Lattice parameter a, lattice parameter b and maximum zone-centre phonon frequency without LO shift for a set of crystals of space group P2/m that contain nitrogen

The following table collects calculated values of the lattice parameter a, lattice parameter b and maximum zone-centre phonon frequency without LO shift for 13 crystals of space group P2/m that contain nitrogen. Each value was obtained with PBEsol, as implemented in VASP.

```
crystal	a (Å)	b (Å)	max. phonon at Γ, no LO shift (cm⁻¹)
Y5InN6	5.9175	3.419	564.90
Y2ScInN4	5.7440	3.345	572.57
YScN2	5.7216	3.306	619.28
Y2ScGaN4	5.6814	3.255	615.78
YSc2InN4	5.6230	3.275	610.24
Y2ScAlN4	5.6189	3.241	637.55
YScIn2N4	5.6016	3.333	591.06
YSc2AlN4	5.5055	3.180	685.80
Y2AlGaN4	5.4287	3.233	608.70
Sc2GaInN4	5.3787	3.190	648.35
ScGaInBN4	5.3753	3.407	1628.27
YScAl2N4	5.3219	3.117	676.06
ScAl2GaN4	5.1179	2.987	714.75
```

- The table shows a tendency for the lattice parameter a to decrease as the maximum zone-centre phonon frequency without LO shift increases.
- The tendency does not hold for YScN2 and YScIn2N4. Of the two, YScN2 has the higher maximum zone-centre phonon frequency without LO shift, at 619.28 cm⁻¹ compared with 591.06 cm⁻¹. Its lattice parameter a, however, is larger: 5.7216 Å compared with 5.6016 Å.
- The maximum zone-centre phonon frequency without LO shift decreases at every step of the series Y2ScAlN4 637.55 cm⁻¹, Y2ScGaN4 615.78 cm⁻¹, Y2ScInN4 572.57 cm⁻¹.